## Band gaps of crystals of four elements from calculation

We calculated the band gaps of 17 crystals of four elements using revPBE+D3(BJ) as implemented in Quantum ESPRESSO 7.5, and the results are collected in the following table. All calculations were carried out on structures that had been relaxed beforehand using PBEsol. The column of mean atomic masses is derived from the formulas and is not a result of the calculations.

```
crystal,structure,band gap (eV),mean atomic mass (u)
Sr2CN2Cl2,C2/m,4.66,41
SiGeN2O,Cc,4.02,29
Na2Li2SO,R-3m,2.03,18
Zn2Al3InO8,Cm,1.63,32
Mg3Zn2HgO6,C2,1.10,42
AlBPN,R3m,0.84,21
AgBiPCl,Pmn2_1,0.75,96
AlGaInAs3,Cc,0.70,73
Al4SbAs2P,P3m1,0.53,51
CuBiPCl,Pmn2_1,0.52,85
GaIn2AsP2,Imm2,0.51,73
Cd4Hg2SeS5,P3m1,0.35,91
LiGa3Tl3Bi,P4mm,0.00,130
Cd3HgTe3S,Pm,0.00,119
GaInCd4O6,P2/m,0.00,61
Ga3In3Sb4As2,Cm,0.00,99
Al8SbAsP6,R3m,0.00,37
```

In general, a larger band gap goes along with a lower mean atomic mass in this set. Not all pairs follow the trend. For AgBiPCl, the band gap is larger than for Al8SbAsP6 (0.75 eV against 0.00 eV), while the mean atomic mass of AgBiPCl (96 u) is higher than that of Al8SbAsP6 (37 u).